The following table gives the minimum direct gaps of 6 crystals of space group P4mm. The values are results of rSCAN calculations carried out in Quantum ESPRESSO. No relaxation was performed at this stage. The structures had already been relaxed with r2SCAN. Unlike the other quantities, the mean atomic mass requires no calculation beyond the formula.

```
crystal  minimum direct gap (eV)  mean atomic mass (u)
MgTiO3                       3.8                 24.03
LiNbO3                       3.1                 29.57
NaNbO3                       3.1                 32.78
KNbO3                        2.9                 36.00
RbNbO3                       3.1                 45.27
CsNbO3                       3.0                 54.76
```

The minimum direct gap ranges from 2.9 eV for KNbO3 to 3.8 eV for MgTiO3. Sorting the table by mean atomic mass shows the minimum direct gap decreasing for the most part. A departure from this is found for RbNbO3 and KNbO3. Although the mean atomic mass of RbNbO3 is higher (45.27 u versus 36.00 u), its minimum direct gap is larger (3.1 eV versus 2.9 eV).